### Computed volume per atom, effective electron mass and formation energy of crystals of space group Cm

The table lists the volume per atom, effective electron mass and formation energy of 9 crystals of space group Cm, calculated with PBEsol in VASP. The formula alone sets the mean atomic mass, so this column is not a calculated result.

\begin{tabular}{lrrrr}
\hline
crystal & volume per atom (Å³) & electron mass (mₑ) & formation energy (eV/atom) & mean atomic mass (u) \\
\hline
ZnPb4SeS4 & 25.64 & 0.322 & -0.517 & 110.1 \\
AlGaSe3 & 22.05 & 0.169 & -0.619 & 66.7 \\
Zr2HfSiO8 & 12.71 & 0.943 & -3.269 & 43.1 \\
Y2ScAlGaN5 & 11.72 & 0.364 & -1.333 & 39.0 \\
YSc3GaN5 & 11.58 & 0.269 & -1.588 & 36.4 \\
Y2TiSiO7 & 13.74 & 2.853 & -3.381 & 33.3 \\
TiMn2MoO7 & 13.07 & 1.767 & -2.106 & 33.2 \\
NaPTeH2O3 & 15.03 & 0.524 & -1.391 & 28.9 \\
KPH2SO3 & 14.14 & 0.449 & -1.604 & 19.0 \\
\hline
\end{tabular}

ZnPb4SeS4 tops the table in formation energy with −0.517 eV/atom. Y2TiSiO7 sits at the bottom with −3.381 eV/atom. Crystals with a larger effective electron mass mostly have a lower formation energy. Y2ScAlGaN5 and YSc3GaN5 go the other way. Y2ScAlGaN5 has the larger effective electron mass, 0.364 mₑ against 0.269 mₑ, and still its formation energy is higher, −1.333 eV/atom against −1.588 eV/atom. The mean formation energy is −2.350 eV/atom over the 5 crystals that contain oxygen and −1.014 eV/atom over the others.